PBE calculations in the unnamed code gave the longitudinal speed of sound, Poisson's ratio, transverse speed of sound and mean nearest-neighbour distance listed here for 9 crystals of space group Pmmm.

```
crystal     longitudinal speed of sound (km/s)  Poisson's ratio  transverse speed of sound (km/s)  mean nearest-neighbour distance (Å)
Zn2NiCu                                   4.70           0.3550                             2.228                                 2.56
NiPtW2                                    4.77           0.3439                             2.326                                 2.63
HfPdWSi                                   4.68           0.3301                             2.355                                 2.74
TiNbSi2                                   6.58           0.3108                             3.449                                 2.60
HfWSiGe                                   4.66           0.3080                             2.456                                 2.66
Fe5Ni4Pt                                  5.56           0.3025                             2.960                                 2.49
TiTaSi2                                   5.70           0.2950                             3.074                                 2.60
SnPb3Se2S2                                3.52           0.2576                             2.013                                 3.02
BaSrHfTiO6                                6.61           0.2462                             3.833                                 2.18
```

Crystals with a larger mean nearest-neighbour distance mostly have a lower longitudinal speed of sound. Compare TiNbSi2 and Fe5Ni4Pt: the mean nearest-neighbour distance is 2.60 Å against 2.49 Å, so larger for TiNbSi2, but the longitudinal speed of sound of TiNbSi2, 6.58 km/s, is higher than the 5.56 km/s of Fe5Ni4Pt. NiPtW2 and TiNbSi2 have nearly the same mean nearest-neighbour distance (2.63 Å, 2.60 Å) but clearly different longitudinal speeds of sound (4.77 km/s, 6.58 km/s). The largest mean nearest-neighbour distance belongs to SnPb3Se2S2 (3.02 Å), the smallest to BaSrHfTiO6 (2.18 Å).